Calculated density, formation energy and volume per atom for crystals that contain nitrogen

We calculated density, formation energy and volume per atom for 9 crystals that contain nitrogen with LDA, using GPAW 26.7.0. The table gives the results. The mean atomic mass is derived from the formula rather than computed. LDA usually gives volumes slightly smaller than measured, and so densities slightly too high.

```
crystal    structure  density (g/cm³)  mean atomic mass (u)  formation energy (eV/atom)  volume per atom (Å³)
B2PN              Cm             3.28                    17                     -0.4703                  8.43
AlB2PN2         P3m1             3.19                    18                     -0.8030                  9.32
ScAlN2        P4/nmm             4.31                    25                     -1.8576                  9.62
ScAlN2        P4/mmm             4.30                    25                     -1.7756                  9.65
TaMoCN          Pmm2            12.33                    76                     -0.8879                 10.20
TaNb2N3        P-6m2            10.90                    68                     -1.5848                 10.38
RhRu3N         Pm-3m            11.62                    84                      0.1528                 12.01
Ga2PN           P3m1             4.94                    46                     -0.2746                 15.50
Al2InAs2N      I-4m2             4.98                    55                     -0.4266                 18.49
```

A higher mean atomic mass generally goes with a larger volume per atom in this set. One exception is TaMoCN compared with Ga2PN: its mean atomic mass is higher (76 u against 46 u), but its volume per atom is smaller (10.20 Å³ against 15.50 Å³). The volume per atom is largest for Al2InAs2N, at 18.49 Å³, and smallest for B2PN, at 8.43 Å³.